Table of density of states near the Fermi level and distance to the site's neighbours for point defects in crystals that contain palladium

I calculated the density of states near the Fermi level and distance to the site's neighbours of 6 point defects in crystals that contain palladium with PBE, using VASP, and collect the results in the table below.

| crystal | crystal structure | defect | DOS within 0.4 eV of the Fermi level (states/eV per atom) | mean distance to neighbours (Å) |
|---|---|---|---|---|
| NiPdSi | P-62m | Pt-doped, cell of 27 atoms | 0.3 | 2.416 |
| HfPd3 | P6_3/mmc | 25% Ta | 0.3 | 2.811 |
| SrPd2AsP | P4mm | 16.7% K | 0.4 | 3.373 |
| TiPdSi2 | P2_1/m | 12.5% Sn | 0.5 | 2.796 |
| AuPd | R-3m | In-doped, cell of 32 atoms | 0.6 | 2.888 |
| PdSe2 | Pa-3 | Te-doped, cell of 24 atoms | 0.6 | 2.668 |

Across this set, the density of states near the Fermi level does not follow the distance to the site's neighbours in any clear way.